### Calculated band gap, electron affinity and ionisation energy of films that contain nitrogen

The following table collects calculated values of the band gap, electron affinity and ionisation energy for 14 films that contain nitrogen. Each value was obtained with r2SCAN, as implemented in GPAW 26.7.0.

| crystal | crystal structure | film | band gap (eV) | electron affinity (eV) | ionisation energy (eV) |
|---|---|---|---|---|---|
| NaCNO(11-20) | R3m | 6.9 Å | 5.21 | 1.31 | 6.514 |
| KNO3(11-20) | R3m | 11.0 Å | 3.55 | 2.86 | 6.411 |
| Si2GeN4(010) | P2_1/m | 7.4 Å | 1.33 | 4.69 | 6.021 |
| ZnSiN2(100) | Pna2_1 | 5.2 Å | 2.64 | 2.97 | 5.606 |
| InN(110) | zinc blende | 3.5 Å | 1.34 | 4.21 | 5.548 |
| In3AsPN(010) | Cm | 6.1 Å | 0.96 | 4.29 | 5.247 |
| AlBN2(11-20) | P3m1 | 7.1 Å | 2.98 | 2.15 | 5.133 |
| Al3AsPN(010) | Imm2 | 3.7 Å | 1.62 | 3.50 | 5.116 |
| Al2PN(100) | P-4m2 | 12.4 Å | 0.99 | 4.00 | 4.990 |
| AlN(001) | rock salt | 10.1 Å | 3.83 | 1.09 | 4.916 |
| B2PN(11-20) | R3m | 10.1 Å | 0.21 | 4.69 | 4.898 |
| Al3As2N(110) | – | 12 Å, N at the surface | 0.25 | 4.47 | 4.718 |
| Au4IN(100) | I-4m2 | 7.2 Å | 0.97 | 3.67 | 4.631 |
| YN(001) | rock salt | 14.6 Å | 0.59 | 2.74 | 3.335 |

The band gap ranges from 0.21 eV for B2PN(11-20) to 5.21 eV for NaCNO(11-20). The electron affinity and the band gap tend to move in opposite directions.

The tendency does not hold for InN(110) and YN(001): InN(110) has the larger electron affinity, 4.21 eV against 2.74 eV, but a larger band gap, 1.34 eV against 0.59 eV. Averaged over the 4 crystals that contain phosphorus, the band gap is 0.95 eV. The remaining crystals average 2.27 eV.